# Volume per atom, Debye temperature, Poisson's ratio and Young's modulus in a set of crystals that contain carbon

Using the unnamed code with PBEsol, the volume per atom, Debye temperature, Poisson's ratio and Young's modulus of 16 crystals that contain carbon were calculated, and they are listed in the following table.

| crystal | structure | volume per atom (Å³) | elastic Debye temperature (K) | Poisson's ratio | Young's modulus (GPa) |
|---|---|---|---|---|---|
| Lu2C | R-3m | 19.93 | 241 | 0.28 | 99.7 |
| Mn2FeAs6C6 | P-31m | 19.47 | 148 | 0.40 | 15.2 |
| HfTiC | Cmmm | 14.39 | 472 | 0.26 | 277.1 |
| NbAlMoC | P-6m2 | 13.68 | 591 | 0.23 | 312.8 |
| Ta3NbC2 | P3m1 | 13.66 | 441 | 0.28 | 345.0 |
| Sc2AlC2 | I4/mmm | 13.42 | 728 | 0.22 | 234.0 |
| Ti2GaC | R-3m | 13.32 | 592 | 0.22 | 245.7 |
| NbMoSiC | P-6m2 | 13.09 | 550 | 0.30 | 286.0 |
| NbVC | I-4m2 | 12.63 | 465 | 0.34 | 192.1 |
| Ti3GaC2 | P6_3/mmc | 12.22 | 715 | 0.19 | 322.0 |
| Nb4CN2 | I-4m2 | 11.91 | 637 | 0.27 | 401.6 |
| Ta6C5 | C2/m | 11.80 | 518 | 0.23 | 462.1 |
| ZnCdC2N4 | P-3m1 | 11.72 | 345 | 0.39 | 68.8 |
| HfTa2NbC4 | C2/m | 11.24 | 615 | 0.22 | 535.4 |
| HfNbWC3 | P3m1 | 11.07 | 608 | 0.23 | 510.2 |
| TaV2MoC4 | C2/m | 9.68 | 739 | 0.24 | 516.9 |

As a tendency, the Young's modulus decreases as the volume per atom increases, so crystals with a larger volume per atom mostly show a lower Young's modulus. An exception is Ta3NbC2, whose volume per atom of 13.66 Å³ is larger than that of ZnCdC2N4 (11.72 Å³), while its Young's modulus, 345.0 GPa, is higher than that of ZnCdC2N4, 68.8 GPa.